This screening covered 10 point defects in crystals that contain oxygen. Their maximum gap near the Fermi level and maximum atomic spin moment were computed with PBEsol in Quantum ESPRESSO 7.5 and are collected in the table.

\begin{tabular}{lrrrr}
\hline
crystal & crystal structure & defect & max. gap near the Fermi level (eV) & max. spin moment of an atom (μB) \\
\hline
K2V2MnO7 & P-42\_1m & V vacancy, cell of 23 atoms & 0.6 & 3.3 \\
WMoO6 & P4mm & Mo vacancy, cell of 31 atoms & 0.6 & 1.8 \\
NiCO3 & R-3c & Au-doped, cell of 40 atoms & 0.5 & 1.5 \\
Zr3HfO8 & Pmm2 & V-doped, cell of 24 atoms & 2.2 & 0.7 \\
HfO2 & Pca2\_1 & Cu-doped, cell of 24 atoms & 3.7 & 0.3 \\
HfTiO4 & Cm & 25\% Nb & 3.2 & 0.2 \\
Si2SnO6 & C2 & Bi-doped, cell of 36 atoms & 2.2 & 0.2 \\
LiAlO2 & R-3m & 7.69\% Cd, +1\% biaxial strain in the (0001) plane & 5.1 & 0.1 \\
Al2AsPO8 & I-4 & Cd-doped, cell of 24 atoms & 4.0 & 0.1 \\
Zr3SiO8 & P-43m & Ga-doped, cell of 48 atoms & 4.0 & 0.0 \\
\hline
\end{tabular}

The largest maximum atomic spin moment in the table, 3.3 μB, is found for the V vacancy in K2V2MnO7. At the other end, Ga-doped Zr3SiO8 has the smallest maximum atomic spin moment, 0.0 μB. Sorting the table by maximum gap near the Fermi level shows the maximum atomic spin moment mostly decreasing as the maximum gap near the Fermi level increases. Compare the V vacancy in K2V2MnO7 and Au-doped NiCO3. The maximum gap near the Fermi level of the V vacancy in K2V2MnO7 (0.6 eV) is larger than that of Au-doped NiCO3 (0.5 eV), but the maximum atomic spin moment of the V vacancy in K2V2MnO7 (3.3 μB) is larger than that of Au-doped NiCO3 (1.5 μB).